A look at Poisson's ratio, minimum optical phonon frequency and elastic constant C44 in crystals that contain antimony

The following table brings together 12 crystals that contain antimony, with Poisson's ratio, minimum optical phonon frequency and elastic constant C44 for each, as calculated with SevenNet-l3i5 in the program SevenNet.

```
crystal                Poisson's ratio  min. optical phonon at Γ (cm⁻¹)  C44 (GPa)
AlGa3Sb3P (P3m1)                0.2992                            37.09      18.66
BSbO4 (I4_1/amd)                0.2382                           167.16     121.01
TaFeSb (half-Heusler)           0.3517                           125.71      50.79
InSb (wurtzite)                 0.3597                            25.51       9.96
AlGa2Sb2As (P3m1)               0.2948                            42.53      18.79
NbFeSb (half-Heusler)           0.3355                           148.08      54.05
Ag3Bi2SbS6 (P-3m1)              0.3891                           −58.74      11.38
Ga2In2SbAs3 (R3m)               0.3137                            29.88      17.51
Mg14AgSb (P-6m2)                0.3950                            40.98       8.33
Th5Sb3 (P6_3/mcm)               0.3651                            39.77      12.84
AgAu2Sb (P-6m2)                 0.4610                            25.83       7.79
Al3Ga3SbAs5 (P3m1)              0.2955                            35.99      25.13
```

Of all the crystals listed, AgAu2Sb has the highest Poisson's ratio, namely 0.4610, and BSbO4 the lowest, namely 0.2382. There is a general trend linking the two properties. Crystals whose elastic constant C44 is higher mostly have a Poisson's ratio that is lower. Not every crystal follows suit. Although TaFeSb exceeds AlGa3Sb3P in elastic constant C44, with 50.79 GPa against 18.66 GPa, its Poisson's ratio of 0.3517 is higher than that of AlGa3Sb3P, which is 0.2992. Also at odds with the trend are NbFeSb and AlGa2Sb2As. The elastic constant C44 of NbFeSb is higher (54.05 GPa against 18.79 GPa for AlGa2Sb2As), and yet AlGa2Sb2As shows a Poisson's ratio of 0.2948 while that of NbFeSb is 0.3355, so it is NbFeSb whose Poisson's ratio is higher. Taken as a group, the 3 crystals that contain silver reach an average Poisson's ratio of 0.4150, whereas the rest average 0.3170. The table lists phonon frequencies, and where one of them is negative, it represents an imaginary frequency. That is a sign that this form of the structure is not stable.